### A table of formation energies for crystals that contain silicon

For this table we took 14 crystals that contain silicon and ran r2SCAN calculations in GPAW to get their formation energies. The mean atomic mass was simply worked out from each formula and was not part of the calculated results.

```json
[
  {"crystal": "Hf3Nb2SiN6", "structure": "P-3m1", "formation energy (eV/atom)": -1.192, "mean atomic mass (u)": 69.45},
  {"crystal": "Ti2PdPtSi2", "structure": "Pmn2_1", "formation energy (eV/atom)": -0.962, "mean atomic mass (u)": 75.57},
  {"crystal": "HfTi3Si2Ge2", "structure": "Pm", "formation energy (eV/atom)": -0.727, "mean atomic mass (u)": 65.44},
  {"crystal": "SiGeS4", "structure": "I-4", "formation energy (eV/atom)": -0.593, "mean atomic mass (u)": 38.16},
  {"crystal": "TiNbVSi6", "structure": "P2", "formation energy (eV/atom)": -0.493, "mean atomic mass (u)": 40.03},
  {"crystal": "NbVSi4", "structure": "C2/m", "formation energy (eV/atom)": -0.376, "mean atomic mass (u)": 42.70},
  {"crystal": "TaWSi4", "structure": "Cmme", "formation energy (eV/atom)": -0.337, "mean atomic mass (u)": 79.52},
  {"crystal": "TiMoSiGe", "structure": "P3m1", "formation energy (eV/atom)": -0.283, "mean atomic mass (u)": 61.13},
  {"crystal": "TaNbW2Si5", "structure": "Cm", "formation energy (eV/atom)": -0.236, "mean atomic mass (u)": 86.88},
  {"crystal": "WMoSiC", "structure": "P3m1", "formation energy (eV/atom)": -0.042, "mean atomic mass (u)": 79.97},
  {"crystal": "TaWSi2C4", "structure": "P3m1", "formation energy (eV/atom)": 0.052, "mean atomic mass (u)": 58.63},
  {"crystal": "Si3Ge4Sn3", "structure": "Cm", "formation energy (eV/atom)": 0.093, "mean atomic mass (u)": 73.09},
  {"crystal": "SiGePb", "structure": "Cm", "formation energy (eV/atom)": 0.225, "mean atomic mass (u)": 102.64},
  {"crystal": "Si3SnC2", "structure": "Cm", "formation energy (eV/atom)": 0.568, "mean atomic mass (u)": 37.83}
]
```

Looking down the formation energy column, Si3SnC2 came out on top with 0.568 eV/atom, while Hf3Nb2SiN6 was at the other end with -1.192 eV/atom. The formation energies and mean atomic masses in the table did not line up in any clear way. Among the 3 crystals that contain carbon, the average formation energy was 0.193 eV/atom, against -0.444 eV/atom among all the others.

Calculations of this sort did not show which of these crystals can be made, and some of them have only ever existed on paper.